The outward shift of the neighbours, maximum shift of a host atom and defect formation energy of point defects in crystals that contain niobium

For this part of the work we calculated the outward shift of the neighbours, maximum shift of a host atom and defect formation energy of 18 point defects in crystals that contain niobium, using SevenNet-l3i5 as implemented in SevenNet, and the results are collected in the table below.

```
crystal     crystal structure                                                                  defect  mean outward shift of neighbours (Å)  max. shift of a host atom (Å)  defect formation energy (eV)
Nb3WC4                  Pm-3m                                      Nb-on-W antisite, cell of 32 atoms                                 0.037                          0.037                          -1.7
NbMo2               CdI2 type                                     Nb-on-Mo antisite, cell of 27 atoms                                 0.022                          0.037                          -0.3
Nb3Ir                   Pm-3n                                     Nb-on-Ir antisite, cell of 32 atoms                                 0.026                          0.026                          -0.2
TaNb5N6                  Pmm2                       Ta-on-Nb antisite (site 1 of 3), cell of 24 atoms                                -0.022                          0.026                          -0.2
TaNbC2                   R-3m                                     Nb-on-Ta antisite, cell of 28 atoms                                 0.017                          0.017                           0.2
Hf2TiNbN4                Pmmm                                     Nb-on-Ti antisite, cell of 32 atoms                                 0.073                          0.080                           1.6
Nb3Sn                   Pm-3n                                            Nb vacancy, cell of 31 atoms                                 0.017                          0.062                           1.7
NbWTe4                      –       Nb-on-Te antisite (next to 2 Nb and 1 W), sheet, cell of 36 atoms                                 0.100                          0.499                           1.9
Nb2AlC               P6_3/mmc                                             C vacancy, cell of 31 atoms                                -0.015                          0.050                           2.0
NbWSi4                   C2/m         W-on-Si antisite (next to 2 Nb, 5 Si and 3 W), cell of 36 atoms                                 0.021                          0.153                           2.1
NbSiP                  P4/nmm                                             P vacancy, cell of 23 atoms                                -0.008                          0.044                           2.6
Nb2PtIrMo4                 Pm                              Nb vacancy (site 1 of 2), cell of 31 atoms                                -0.041                          0.209                           2.8
TaNb2N3                 P-6m2  Nb vacancy, +1.5% biaxial strain in the (0001) plane, cell of 23 atoms                                 0.101                          0.116                           3.3
TaNbO5                   Pmm2                               O vacancy (site 2 of 7), cell of 27 atoms                                 0.072                          0.323                           4.9
Li2TaNbO6                Amm2                     O vacancy (next to 2 Li and 1 Ta), cell of 29 atoms                                 0.365                          0.437                           5.4
NbS2                        –                               Nb-on-S antisite, sheet, cell of 36 atoms                                 0.112                          0.438                           5.6
Lu4NbAlO10                 Cc                              O vacancy (site 4 of 10), cell of 31 atoms                                -0.053                          0.406                           6.1
LaNbO4                 I4_1/a                                            La vacancy, cell of 23 atoms                                 0.250                          0.630                          14.0
```

There is a general tendency for the maximum shift of a host atom to be larger where the defect formation energy is higher, even if not every crystal follows it. The comparison between the Nb vacancy in TaNb2N3 and the Nb-on-Te antisite in NbWTe4 runs the other way. Although the defect formation energy of the Nb vacancy in TaNb2N3 is higher, at 3.3 eV against 1.9 eV, its maximum shift of a host atom is smaller, at 0.116 Å against 0.499 Å.

The comparison of the Nb-on-Ta antisite in TaNbC2 with the Nb-on-W antisite in Nb3WC4 also runs against the trend, since the Nb-on-Ta antisite in TaNbC2 reaches a higher defect formation energy (0.2 eV versus -1.7 eV) but its maximum shift of a host atom (0.017 Å) is smaller than that of the Nb-on-W antisite in Nb3WC4 (0.037 Å). For the rest of the table the mean defect formation energy is 1.5 eV, whereas for the 4 crystals that contain oxygen it is 7.6 eV.

The defect energies are for neutral defects, taking the pure elements as the reservoir for the atoms that are added or removed.